### Effective hole mass and minimum direct gap of crystals of three elements

What follows are calculated effective hole mass and minimum direct gap for 8 crystals of three elements. I did the calculations in VASP 6.6.1 at the PBE level. Before these calculations I had relaxed the crystal structures with PBEsol. Keep in mind that the mean atomic mass is not a computed result. It is fixed by the composition.

| crystal | mean atomic mass (u) | hole mass (mₑ) | minimum direct gap (eV) |
|---|---|---|---|
| TiSi3C4 (P3m1) | 22.5 | 0.82 | 1.4 |
| ZrTiO4 (I4_1/a) | 33.8 | 1.70 | 3.3 |
| Na2TeO3 (Pma2) | 36.9 | 1.80 | 3.2 |
| LiNbS3 (C2/m) | 39.2 | 0.37 | 0.6 |
| HfSiO4 (P2) | 45.1 | 2.34 | 4.7 |
| GeSb2O5 (Cmc2_1) | 49.5 | 2.35 | 2.3 |
| Lu3InN4 (C2/m) | 87.0 | 0.53 | 1.6 |
| Ge5Te4S (Cm) | 90.6 | 0.07 | 0.5 |

There is a loose tendency for crystals with a larger minimum direct gap to have a larger effective hole mass too. ZrTiO4 and GeSb2O5 don't fit the trend. Although ZrTiO4 has the larger minimum direct gap (3.3 eV versus 2.3 eV), its effective hole mass is smaller: 1.70 mₑ against 2.35 mₑ.